Here are 8 films with (001) faces. For each one the table gives the net spin moment per atom, work function and density of states near the Fermi level. These are calculated values, from rev-vdW-DF2 runs in VASP. Before these calculations, each crystal structure had been relaxed with PBEsol.

```
crystal        crystal structure                     film  net moment per atom (μB)  work function (eV)  DOS within 0.2 eV of the Fermi level (states/eV per atom)
MnB(001)                    Pnma                    8.1 Å                      0.76               5.062                                                       0.67
MnAs(001)                   Pnma                   11.9 Å                      0.96               4.904                                                       0.67
FeB(001)                    Pnma                    9.9 Å                      0.76               5.023                                                       0.70
CrB(001)                    Cmcm                    5.8 Å                      0.27               5.030                                                       0.78
Co2Cu(001)                  P2/m                    6.1 Å                      1.13               5.132                                                       1.04
Co3Ni2Pt(001)                  –  10 Å, Co at the surface                      1.18               4.975                                                       1.34
CoNi(001)                  Fd-3m                    5.2 Å                      1.23               5.100                                                       1.50
Co(001)                      fcc                    5.2 Å                      1.75               5.011                                                       1.57
```

Compare the net spin moment per atom with the density of states near the Fermi level. In most cases the crystal whose net spin moment per atom is larger also has the higher density of states near the Fermi level. MnAs(001) is an exception. Its net spin moment per atom is larger than that of CrB(001) (0.96 μB against 0.27 μB). Yet its density of states near the Fermi level is lower: 0.67 states/eV per atom against 0.78 states/eV per atom. Co(001) has the largest net spin moment per atom in the table, at 1.75 μB. CrB(001) has the smallest net spin moment per atom, at 0.27 μB. Split the table in two. The 3 crystals that contain boron have a mean net spin moment per atom of 0.60 μB. The others have a mean of 1.25 μB.